Minimum direct gap and effective electron mass for a set of crystals that contain potassium

Calculated with rSCAN in VASP, the minimum direct gap and effective electron mass of 6 crystals that contain potassium are summarized in the following table. Structural relaxation had been carried out beforehand with r2SCAN.

| crystal | structure | minimum direct gap (eV) | electron mass (mₑ) |
|---|---|---|---|
| K2SnCl6 | P4/mnc | 3.18 | 0.628 |
| KInBr2 | P-3m1 | 3.06 | 0.403 |
| KNaBr2 | P-3m1 | 4.82 | 0.359 |
| K2SeBr6 | Fm-3m | 2.23 | 0.356 |
| KAgBr2 | P-3m1 | 2.89 | 0.316 |
| K2TaSbO6 | P4/mmm | 2.04 | 0.254 |

With few exceptions, the effective electron mass is larger where the minimum direct gap is larger. Exceptions do occur. KNaBr2 has a larger minimum direct gap than K2SnCl6 (4.82 eV against 3.18 eV), yet its effective electron mass is smaller (0.359 mₑ against 0.628 mₑ).